**Surface energy and band gap of films that contain sulfur**

For 12 films that contain sulfur, the surface energy and band gap were obtained from PBEsol calculations carried out in VASP 6.6.1, and the results are compiled below.

| crystal | crystal structure | film | surface energy (J/m²) | band gap (eV) |
|---|---|---|---|---|
| RuS2(100) | Pnnm | 11.3 Å | 2.00 | 0.0 |
| Y2SO2(11-20) | P-3m1 | 5.6 Å | 1.34 | 2.1 |
| Ti3S4(0001) | P6_3/m | 8.4 Å | 1.14 | 0.0 |
| ZnGaPS(11-20) | R3m | 7.6 Å | 0.69 | 1.9 |
| BaNiS2(100) | P4/nmm | 4.3 Å | 0.68 | 0.0 |
| Li2LuBiS4(010) | C2/m | 7.7 Å | 0.66 | 2.4 |
| NbS2(001) | I4_1/amd | 9.5 Å | 0.60 | 0.0 |
| Hf3S4(001) | C2/m | 11.2 Å | 0.54 | 0.0 |
| MgZn2S3(11-20) | R3m | 5.8 Å | 0.54 | 2.9 |
| NaCu4S4(11-20) | P-3m1 | 5.6 Å | 0.49 | 0.0 |
| TlNi2S2(100) | I4/mmm | 3.7 Å | 0.44 | 0.0 |
| Zn2CdHgS4(11-20) | P3m1 | 7.9 Å | 0.30 | 1.8 |

- The surface energies range from 0.30 J/m² for Zn2CdHgS4(11-20) to 2.00 J/m² for RuS2(100).
- A clear connection between surface energy and band gap cannot be established from these data.
- Similar surface energies are obtained for ZnGaPS(11-20) and BaNiS2(100) (0.69 J/m² against 0.68 J/m²), whereas their band gaps are clearly distinct (1.9 eV against 0.0 eV).